### Computed mean nearest-neighbour distance and density for crystals that contain oxygen

Below are 9 crystals that contain oxygen with their mean nearest-neighbour distance and density. We computed them with rigid-ion Morse, using LAMMPS. Mean atomic masses come from the formulas, not from the calculations.

```
crystal          mean nearest-neighbour distance (Å)  density (g/cm³)  mean atomic mass (u)
SiO2 (I-4m2)                                   1.608              1.5                  20.0
TiSi3O8 (P-4m2)                                1.621              1.9                  21.7
MgSiO3 (Pbcn)                                  1.675              3.0                  20.1
ZrTi3O8 (P3m1)                                 1.800              2.0                  30.2
Ti2AlCuO6 (R3)                                 1.888              4.9                  28.2
GeSnO4 (Immm)                                  1.930              6.6                  42.6
Ti3SnO8 (Cmmm)                                 1.965              5.0                  32.5
LiScO2 (P-6m2)                                 2.068              3.0                  21.0
Mg4ZnO5 (R-3m)                                 2.111              4.3                  24.3
```

Where the mean nearest-neighbour distance is larger, the density is usually higher too. Not all crystals follow this. Mg4ZnO5 has a larger mean nearest-neighbour distance than GeSnO4, 2.111 Å against 1.930 Å. Its density, 4.3 g/cm³, is still lower than the 6.6 g/cm³ of GeSnO4.